**Crystals that contain calcium: minimum direct gap, minimum optical phonon frequency, electronic permittivity and maximum zone-centre phonon frequency without LO shift**

I calculated the minimum direct gap, minimum optical phonon frequency, electronic permittivity and maximum zone-centre phonon frequency without LO shift of 16 crystals that contain calcium with PBEsol in Quantum ESPRESSO 7.5, and the table below lists the results.

\begin{tabular}{lrrrrr}
\hline
crystal & structure & minimum direct gap (eV) & min. optical phonon at Γ (cm⁻¹) & electronic relative permittivity & max. phonon at Γ, no LO shift (cm⁻¹) \\
\hline
CaC2 & P-1 & 2.3 & 240 & 4.19 & 1879 \\
CaC2 & I4/mmm & 2.2 & 234 & 4.20 & 1876 \\
CaCl2 & fluorite & 4.7 & 159 & 3.22 & 194 \\
Ca6TiO8 & Fm-3m & 3.5 & 126 & 3.88 & 576 \\
CaGeN2 & R-3m & 1.7 & 126 & 5.33 & 957 \\
Ca3SeS2 & P-3m1 & 2.7 & 111 & 5.44 & 306 \\
CaMg2As2 & P-3m1 & 1.6 & 110 & 9.20 & 277 \\
SrCa3F8 & Pm-3m & 7.0 & 110 & 2.31 & 391 \\
Ca3CdO4 & Cmmm & 2.9 & 108 & 4.29 & 468 \\
CaF2 & Pmc2\_1 & 6.7 & 106 & 2.30 & 407 \\
Na2CaOF2 & P4/mmm & 2.2 & 105 & 2.31 & 390 \\
Ca3PbF8 & Pm-3m & 5.6 & 104 & 2.60 & 390 \\
BaCaF4 & R-3m & 6.6 & 93 & 2.39 & 325 \\
Sr2CaSe3 & P-3m1 & 2.7 & 80 & 5.56 & 231 \\
RbCaF3 & cubic perovskite & 6.6 & 53 & 2.19 & 402 \\
CaTiO3 & cubic perovskite & 2.3 & -141 & 6.27 & 587 \\
\hline
\end{tabular}

I see the minimum direct gap and the electronic permittivity moving in opposite directions in most cases: a crystal with a larger minimum direct gap usually has a lower electronic permittivity. Ca3CdO4 does not fit this: its minimum direct gap is larger than that of Na2CaOF2 (2.9 eV against 2.2 eV), yet its electronic permittivity is higher (4.29 against 2.31).

I see the same kind of exception for Sr2CaSe3 and CaC2 (I4/mmm). With 2.7 eV, Sr2CaSe3 has a larger minimum direct gap than CaC2 (I4/mmm) with 2.2 eV, but its electronic permittivity of 5.56 is higher than the 4.20 of CaC2 (I4/mmm). CaMg2As2 has the highest electronic permittivity in the table, 9.20, and RbCaF3 the lowest, 2.19. Mean electronic permittivity: 2.35 over the 6 crystals that contain fluorine, 5.16 over the rest. A negative value in this table of phonon frequencies stands for an imaginary frequency. I take that to mean the structure is not stable in this form.